The effective electron mass and band gap of 6 crystals of three elements are given in the table below. None of these values is measured: each was calculated with PBEsol in GPAW. All structures had first been relaxed with PBE+D3(BJ), and these relaxed structures were then used for the calculations.

| crystal | structure | electron mass (mₑ) | band gap (eV) |
|---|---|---|---|
| Ga4TeSe3 | P3m1 | 0.07 | 0.36 |
| GaInSe2 | P-6m2 | 0.08 | 0.40 |
| MoTeSe | R3m | 0.53 | 0.53 |
| ZnSnO3 | C2/m | 0.23 | 1.47 |
| AuBiCl4 | C2/m | 0.69 | 1.00 |
| TiSnS4 | P3m1 | 0.75 | 0.33 |

Looking at the effective electron mass, the two ends of the range are TiSnS4 at 0.75 mₑ and Ga4TeSe3 at 0.07 mₑ. For these crystals, the band gap and the effective electron mass seem to vary independently of each other.